Computed density and lattice parameter a across crystals of space group P4mm that contain aluminium

We ran PBE calculations in the unnamed plane-wave code for 11 crystals of space group P4mm that contain aluminium, and the table shows the resulting density and lattice parameter a. No calculation was needed for the mean atomic mass, because it is set by the formula of each crystal.

| crystal | density (g/cm³) | a (Å) | mean atomic mass (u) |
|---|---|---|---|
| AlCuO2 | 4.601 | 3.63 | 30.63 |
| ScTi3Al12 | 3.272 | 3.94 | 32.02 |
| Sc3Al2InN6 | 4.916 | 3.15 | 32.31 |
| KTaAl2O6 | 5.221 | 3.88 | 37.00 |
| ScZr3Al12 | 3.811 | 4.02 | 40.15 |
| ScNb3Al12 | 4.111 | 3.93 | 40.47 |
| TiAlCu2 | 6.011 | 2.94 | 50.49 |
| ScHf3Al12 | 5.433 | 4.01 | 56.51 |
| Al5NiPt2Ru2 | 9.494 | 3.08 | 78.59 |
| HfAlCu2 | 9.086 | 3.07 | 83.14 |
| TaAlCu2 | 9.770 | 2.85 | 83.76 |

Looking at density and lattice parameter a side by side, most crystals with a higher density show a smaller lattice parameter a. One exception is ScHf3Al12. Its density is higher than that of AlCuO2 (5.433 g/cm³ against 4.601 g/cm³), yet its lattice parameter a is larger (4.01 Å against 3.63 Å). A further case is Al5NiPt2Ru2 compared with TiAlCu2. Here Al5NiPt2Ru2 has the higher density, 9.494 g/cm³ against 6.011 g/cm³, and still its lattice parameter a (3.08 Å) is larger than that of TiAlCu2 (2.94 Å).